Using PBE in CP2K, we obtained the band gap and ionisation energy of 8 films that contain tin. The table shows them. The structures come from an earlier relaxation with r2SCAN.

```
crystal            crystal structure              film  band gap (eV)  ionisation energy (eV)
SnO2(100)                     rutile             9.7 Å          1.519                   8.139
Si3Ge2Sn(11-20)                 P3m1   6.0 Å, H-capped          1.491                   4.738
GeSnO4(001)                   I4_1/a             5.4 Å          1.465                   7.648
Si2GeSn(11-20)                  P3m1   8.2 Å, H-capped          1.455                   4.551
Si2Ge3Sn(100)                  I-4m2   6.1 Å, H-capped          1.096                   4.505
SiSn(10-10)                 wurtzite  11.0 Å, H-capped          0.928                   4.530
Ge2SnTe2Se(11-20)               P3m1             8.4 Å          0.800                   4.923
YAuSn(110)              half-Heusler             4.7 Å          0.401                   3.881
```

Ionisation energy and band gap mostly rise together. A higher ionisation energy usually comes with a larger band gap. Compare Ge2SnTe2Se(11-20) with Si2GeSn(11-20). The ionisation energy of Ge2SnTe2Se(11-20) is higher, at 4.923 eV against 4.551 eV. But its band gap is smaller, at 0.800 eV against 1.455 eV. Si2GeSn(11-20) and SiSn(10-10) nearly match in ionisation energy: 4.551 eV against 4.530 eV. In band gap they do not: 1.455 eV against 0.928 eV.